### Lattice parameter c and volume per atom in crystals with the wurtzite structure

This table covers 17 crystals with the wurtzite structure. Its columns hold the lattice parameter c and volume per atom, which we obtain from r2SCAN+D3(BJ) calculations in VASP 6.6.1.

```json
[
  {"crystal": "SiC", "c (Å)": 5.03, "volume per atom (Å³)": 10.229},
  {"crystal": "ZnO", "c (Å)": 5.21, "volume per atom (Å³)": 11.758},
  {"crystal": "BP", "c (Å)": 5.27, "volume per atom (Å³)": 11.495},
  {"crystal": "BeS", "c (Å)": 5.64, "volume per atom (Å³)": 14.262},
  {"crystal": "InN", "c (Å)": 5.71, "volume per atom (Å³)": 15.496},
  {"crystal": "BeSe", "c (Å)": 5.98, "volume per atom (Å³)": 16.976},
  {"crystal": "ZnSe", "c (Å)": 6.54, "volume per atom (Å³)": 22.405},
  {"crystal": "CdS", "c (Å)": 6.75, "volume per atom (Å³)": 25.130},
  {"crystal": "InP", "c (Å)": 6.81, "volume per atom (Å³)": 25.384},
  {"crystal": "CuI", "c (Å)": 6.95, "volume per atom (Å³)": 26.667},
  {"crystal": "InAs", "c (Å)": 7.05, "volume per atom (Å³)": 28.087},
  {"crystal": "CdSe", "c (Å)": 7.05, "volume per atom (Å³)": 28.532},
  {"crystal": "LiI", "c (Å)": 7.30, "volume per atom (Å³)": 31.980},
  {"crystal": "MgTe", "c (Å)": 7.41, "volume per atom (Å³)": 33.125},
  {"crystal": "LuS", "c (Å)": 7.53, "volume per atom (Å³)": 25.401},
  {"crystal": "InSb", "c (Å)": 7.57, "volume per atom (Å³)": 34.670},
  {"crystal": "HgF", "c (Å)": 8.20, "volume per atom (Å³)": 17.146}
]
```

Where the lattice parameter c is larger, the volume per atom tends to be larger too. Compare HgF and InAs. The lattice parameter c of HgF is larger, 8.20 Å against 7.05 Å, but its volume per atom is smaller: 17.146 Å³ against 28.087 Å³. InSb has the largest volume per atom in the table, 34.670 Å³, and SiC has the smallest volume per atom, 10.229 Å³.